Density, band gap and effective hole mass, calculated with r2SCAN in the unnamed plane-wave code, for 14 crystals of four elements. Values are below. Not computed: mean atomic mass. It is fixed by the formula.

```
crystal      structure  density (g/cm³)  band gap (eV)  hole mass (mₑ)  mean atomic mass (u)
Cs2RbSn3I9       P-3m1            4.260          0.448           0.041                123.30
Zn3CdTe2Se2       Fmm2            5.537          1.237           0.242                 90.21
Mg2AlCuTe4       I-42m            4.421          1.940           0.565                 81.19
Sc2TaVO8           I-4            5.823          2.812           2.249                 37.48
SrCaZr2O6         Cmmm            4.963          3.837           1.281                 40.61
HfTi2Pb3O9      P4/mmm            8.944          1.952           0.456                 69.32
ScAlGaN3          C2/c            5.213          2.410           0.536                 30.61
Mg4TiSiO8        F-43m            3.589          5.159           2.305                 21.51
MgBe4CdTe6          P3            4.931          2.518           0.393                 78.20
Rb4Ni3Pd3S8         C2            4.250          1.140           2.588                 60.76
MgCdH3F           Amm2            3.816          2.363           0.698                 26.46
CsInMoS4         F-43m            2.045          0.966           0.709                 67.42
ScAl2GaO6        P-3m1            4.427          4.169           0.899                 26.46
TaPb2BiO6         I4/m            9.984          1.682           0.449                 90.03
```

Most crystals here follow one pattern. The higher the mean atomic mass, the smaller the effective hole mass. A few break it. One case that does not fit: Rb4Ni3Pd3S8 against MgCdH3F. The mean atomic mass of Rb4Ni3Pd3S8 is higher (60.76 u against 26.46 u). Its effective hole mass is larger (2.588 mₑ against 0.698 mₑ). The effective hole mass of Rb4Ni3Pd3S8 is the largest here, 2.588 mₑ. That of Cs2RbSn3I9 is the smallest, 0.041 mₑ.